## Comparing crystals of space group I-42m by effective electron mass and mean nearest-neighbour distance

The table below lists the effective electron mass and mean nearest-neighbour distance of 14 crystals of space group I-42m, all calculated with HSE06 in VASP.

\begin{tabular}{lrr}
\hline
crystal & electron mass (mₑ) & mean nearest-neighbour distance (Å) \\
\hline
GaCd2AgS4 & 0.18 & 2.3910 \\
LiMg2AlSe4 & 0.22 & 2.4609 \\
Mg2AlAgS4 & 0.25 & 2.3451 \\
AlAgHg2S4 & 0.16 & 2.3788 \\
NaMg2AlSe4 & 0.22 & 2.4915 \\
Li3BiO4 & 0.55 & 1.9765 \\
Zn2GaAgS4 & 0.19 & 2.3343 \\
Zn2GaAgSe4 & 0.12 & 2.4602 \\
Mg2GaAgS4 & 0.24 & 2.3613 \\
InCd2CuS4 & 0.16 & 2.4266 \\
HfCdCu2S4 & 0.69 & 2.3814 \\
CdAu2SnS4 & 0.06 & 2.4634 \\
GaAgHg2Te4 & 0.04 & 2.7144 \\
AlCd2AgTe4 & 0.12 & 2.7075 \\
\hline
\end{tabular}

Of all the crystals here, HfCdCu2S4 has the largest effective electron mass (0.69 mₑ) and GaAgHg2Te4 the smallest (0.04 mₑ). The mean nearest-neighbour distance generally moves against the effective electron mass. Crystals with a larger effective electron mass mostly show a smaller mean nearest-neighbour distance, even if not all of them do. Compare LiMg2AlSe4 with AlAgHg2S4. LiMg2AlSe4 has a larger effective electron mass, 0.22 mₑ against 0.16 mₑ, and still its mean nearest-neighbour distance, at 2.4609 Å, is larger than that of AlAgHg2S4, at 2.3788 Å.